For this part of the work we calculated the band gap, formation energy and mean nearest-neighbour distance of 8 crystals of space group Amm2 that contain tin, using LDA as implemented in VASP, and the results are collected in the table below. No calculation stands behind the mean atomic mass, which we obtained from the formula of each crystal. These results leave open whether every one of the crystals can be produced, since some of them exist only as calculated structures.

| crystal | mean atomic mass (u) | band gap (eV) | formation energy (eV/atom) | mean nearest-neighbour distance (Å) |
|---|---|---|---|---|
| Hf3SnO8 | 65.2 | 3.058 | -3.46 | 2.0322 |
| CaHf2SnO6 | 61.2 | 3.234 | -3.29 | 2.0397 |
| Sr2TiSnO6 | 43.8 | 2.249 | -3.09 | 2.0792 |
| GeSnO3 | 47.9 | 1.435 | -1.58 | 1.9539 |
| SnH5CI3N2 | 45.4 | 0.291 | -0.58 | 1.6781 |
| In3Au2Pd2Sn | 133.7 | 0.000 | -0.35 | 2.7511 |
| Cu3Au3Sn2 | 127.4 | 0.000 | -0.01 | 2.6232 |
| Si3Ge4Sn | 61.7 | 0.000 | 0.06 | 2.4168 |

As the mean atomic mass becomes higher, the mean nearest-neighbour distance generally becomes larger as well, though a few crystals may depart from this pattern. This tendency does not hold everywhere. Hf3SnO8 has a higher mean atomic mass than Sr2TiSnO6 (65.2 u against 43.8 u), yet its mean nearest-neighbour distance of 2.0322 Å is smaller than the 2.0792 Å of Sr2TiSnO6. The largest mean nearest-neighbour distance in the table belongs to In3Au2Pd2Sn (2.7511 Å), and the smallest to SnH5CI3N2 (1.6781 Å).